**Mean nearest-neighbour distances of crystals of space group R-3m**

For 19 crystals of space group R-3m, the mean nearest-neighbour distances given here were calculated with LDA, using CP2K 2026.2. Unlike the other columns, the mean atomic mass is obtained from the formula alone and not from the calculations.

<table>
<tr><th>crystal</th><th>mean nearest-neighbour distance (Å)</th><th>mean atomic mass (u)</th></tr>
<tr><td>InCuO2</td><td>1.9039</td><td>53</td></tr>
<tr><td>CsGa7</td><td>2.6778</td><td>78</td></tr>
<tr><td>AlCd</td><td>2.9300</td><td>70</td></tr>
<tr><td>KLaO2</td><td>2.5253</td><td>53</td></tr>
<tr><td>Si3Sn2</td><td>2.4740</td><td>64</td></tr>
<tr><td>B6As</td><td>1.7684</td><td>20</td></tr>
<tr><td>TiSnN2</td><td>2.1922</td><td>49</td></tr>
<tr><td>CoAgO2</td><td>2.0578</td><td>50</td></tr>
<tr><td>K2CdSe2O6</td><td>1.9470</td><td>40</td></tr>
<tr><td>CaHgO2</td><td>2.0482</td><td>68</td></tr>
<tr><td>TiAl2B6</td><td>1.9199</td><td>19</td></tr>
<tr><td>Sc6InN7</td><td>2.2221</td><td>34</td></tr>
<tr><td>NaSbSe2</td><td>2.8870</td><td>76</td></tr>
<tr><td>Ti8C5</td><td>2.0802</td><td>34</td></tr>
<tr><td>CdSnS2</td><td>2.7479</td><td>74</td></tr>
<tr><td>MgCdS2</td><td>2.6266</td><td>50</td></tr>
<tr><td>Sb</td><td>2.9046</td><td>122</td></tr>
<tr><td>Sb8Te9</td><td>3.0113</td><td>125</td></tr>
<tr><td>Y4GaSb</td><td>2.9173</td><td>91</td></tr>
</table>

- Among the crystals listed, Sb8Te9 has the largest mean nearest-neighbour distance, at 3.0113 Å, and B6As the smallest, at 1.7684 Å.
- Taken as a whole, the data suggest that a higher mean atomic mass is usually accompanied by a larger mean nearest-neighbour distance.
- InCuO2 and Sc6InN7 illustrate that the relation is not strict: InCuO2 has the higher mean atomic mass of the two (53 u against 34 u), yet the smaller mean nearest-neighbour distance (1.9039 Å against 2.2221 Å).